Here you will find 8 point defects in crystals that contain nitrogen, each with its change in volume per atom and density of states near the Fermi level. None of these values are measured. They come from PBE calculations run in Quantum ESPRESSO.

| crystal | crystal structure | defect | change in volume (%) | DOS within 0.4 eV of the Fermi level (states/eV per atom) |
|---|---|---|---|---|
| InN | rock salt | 25% V | −4.507 | 0.400 |
| ZrNbCN | P4/mmm | 25% V | −3.999 | 0.421 |
| Cs3Y3N2 | P-62m | O-doped, cell of 24 atoms | −1.715 | 1.043 |
| Nb2N | CdI2 type | W-doped, cell of 27 atoms | −0.605 | 0.473 |
| GaInAsN | R3m | Cd-doped, cell of 28 atoms | −0.223 | 0.128 |
| NbMoN2 | P6_3/mmc | O-doped, cell of 32 atoms | 0.286 | 0.362 |
| TiMoN | I-4m2 | 10% C, +0.8% biaxial strain in the (001) plane | 0.687 | 0.666 |
| TiN | rock salt | 6.25% S | 3.819 | 0.432 |

Of the crystals listed, O-doped Cs3Y3N2 has the highest density of states near the Fermi level (1.043 states/eV per atom) and Cd-doped GaInAsN the lowest (0.128 states/eV per atom). The change in volume per atom and the density of states near the Fermi level do not follow each other in any clear way here.